This file holds formation energy, volume per atom and minimum direct gap for 13 crystals of space group I-42m. The values come from PBE calculations run in VASP 6.6.1. Unlike the other values, the mean atomic mass does not come from the calculations. It is fixed by the formula. The calculations cannot tell whether each crystal can be made. Some of them are known only from calculations.

```
crystal     formation energy (eV/atom)  volume per atom (Å³)  mean atomic mass (u)  minimum direct gap (eV)
LaYAl2O6                        -3.294                10.745                 37.78                      3.7
SrCaTi2O6                       -3.148                11.852                 31.94                      2.2
Zr2HfGeO8                       -3.028                11.139                 46.80                      4.3
BaHf2SnO6                       -2.924                14.361                 70.90                      2.8
NaScTi2O6                       -2.909                10.885                 25.97                      2.1
LaSc2BiO6                       -2.859                13.402                 53.38                      2.2
Hf2InAgO6                       -2.359                12.929                 67.57                      1.1
BaZrAl2S6                       -1.175                20.229                 47.49                      0.5
KAg2AsO4                        -1.010                16.171                 49.22                      1.0
Rb3NbTe4                        -0.729                57.716                107.46                      1.5
Li3SbTe4                        -0.525                32.776                 81.62                      0.8
KAg2PS4                         -0.485                23.427                 51.76                      2.0
Tl2CdGeTe4                      -0.267                33.489                138.03                      0.5
```

The table shows a trend. Where the volume per atom is larger, the formation energy is mostly higher. Compare SrCaTi2O6 and NaScTi2O6. SrCaTi2O6 has the larger volume per atom, 11.852 Å³ against 10.885 Å³. But its formation energy is lower, -3.148 eV/atom against -2.909 eV/atom.

BaHf2SnO6 and Hf2InAgO6 are another exception. BaHf2SnO6 has the larger volume per atom (14.361 Å³ against 12.929 Å³), but its formation energy is lower: -2.924 eV/atom against -2.359 eV/atom. 8 crystals in the table contain oxygen. Their mean formation energy is -2.691 eV/atom, against -0.636 eV/atom for the rest.